The table below lists the band gap and electron affinity of 14 films that contain boron, as calculated with HSE06@PBE in GPAW 26.7.0. These calculations start from structures relaxed with a different method, PBEsol.

```
crystal          crystal structure    film  band gap (eV)  electron affinity (eV)
LiBeBO3(010)                   P-1   7.9 Å           6.24                    1.23
Al2B3N5(100)                    C2  12.5 Å           4.96                    1.56
GaBN2(11-20)                   R3m   5.8 Å           3.28                    2.89
AlBN2(010)                      Cm   8.1 Å           3.24                    2.37
AlB2N3(100)                  I-4m2   8.1 Å           2.79                    3.59
B4PN3(010)                      Cm   4.1 Å           2.75                    4.06
Al2B3P5(010)                    Cm   3.4 Å           2.33                    3.78
AlBAsN(11-20)                  R3m   6.5 Å           1.98                    3.40
BP(10-10)                 wurtzite   5.5 Å           1.71                    4.17
B2PN(11-20)                   P3m1   8.6 Å           1.64                    3.38
Al2In2BAs5(010)                 Cm   7.9 Å           1.47                    4.03
Al2BAs3(11-20)                P3m1   7.6 Å           1.47                    4.08
Al2BSbAs2(100)                Imm2   7.8 Å           1.38                    4.22
AlBP2(11-20)                  P3m1  13.9 Å           1.17                    3.80
```

In general, the band gap is smaller where the electron affinity is larger. A counterexample is B4PN3(010), whose electron affinity (4.06 eV) is larger than that of B2PN(11-20) (3.38 eV) but whose band gap (2.75 eV) is larger than the value for B2PN(11-20) (1.64 eV).

The smallest band gap was calculated for AlBP2(11-20), 1.17 eV, whereas LiBeBO3(010) reaches the largest band gap in the set, 6.24 eV. A mean band gap of 1.57 eV is obtained for the 4 crystals that contain arsenic, compared with 3.01 eV for the others.